## Formation energy and mean nearest-neighbour distance of crystals of three elements

For 16 crystals of three elements, the table gives the formation energy and mean nearest-neighbour distance that SevenNet-l3i5 calculations in SevenNet 0.13.0 yield. The calculations do not produce the mean atomic mass. It follows from the formula.

| crystal | mean atomic mass (u) | formation energy (eV/atom) | mean nearest-neighbour distance (Å) |
|---|---|---|---|
| LuVMo2 (P2/m) | 104 | 0.269 | 2.6813 |
| MgZnSe2 (P3m1) | 62 | −0.968 | 2.5252 |
| VMo2Si6 (Fmmm) | 46 | −0.477 | 2.5903 |
| Co2AuSn (P-6m2) | 108 | 0.280 | 2.5114 |
| Ga3InO6 (R-3) | 42 | −1.725 | 1.9809 |
| FeCoNi6 (R-3m) | 58 | 0.050 | 2.4083 |
| Ga2SbP (P-4m2) | 73 | −0.227 | 2.4843 |
| LiNbO3 (P4/mbm) | 30 | −2.372 | 2.0813 |
| GaHgO2 (Cmmm) | 76 | −1.141 | 1.9913 |
| La3Se4Br (C2/m) | 102 | −1.934 | 2.9165 |
| Mn3Zn2Au (P-3m1) | 82 | 0.022 | 2.6036 |
| MgGe3O4 (P2_1/m) | 38 | −1.407 | 1.9587 |
| ScGaO3 (I4/mcm) | 33 | −2.365 | 1.9824 |
| Zr2InC (P6_3/mmc) | 77 | −0.734 | 2.5338 |
| Ga3AsN2 (P6_3mc) | 52 | −0.135 | 2.0355 |
| MgIr2Sn (Heusler) | 132 | −0.316 | 2.7580 |

The mean nearest-neighbour distance ranges from 1.9587 Å for MgGe3O4 to 2.9165 Å for La3Se4Br. The mean nearest-neighbour distance and the mean atomic mass tend to rise together: a larger mean nearest-neighbour distance usually comes with a higher mean atomic mass. VMo2Si6 runs against this tendency: its mean nearest-neighbour distance is larger than that of GaHgO2 (2.5903 Å against 1.9913 Å), yet its mean atomic mass is lower (46 u against 76 u). Although the mean nearest-neighbour distance of GaHgO2 (1.9913 Å) almost equals that of ScGaO3 (1.9824 Å), their mean atomic masses differ clearly: 76 u against 33 u.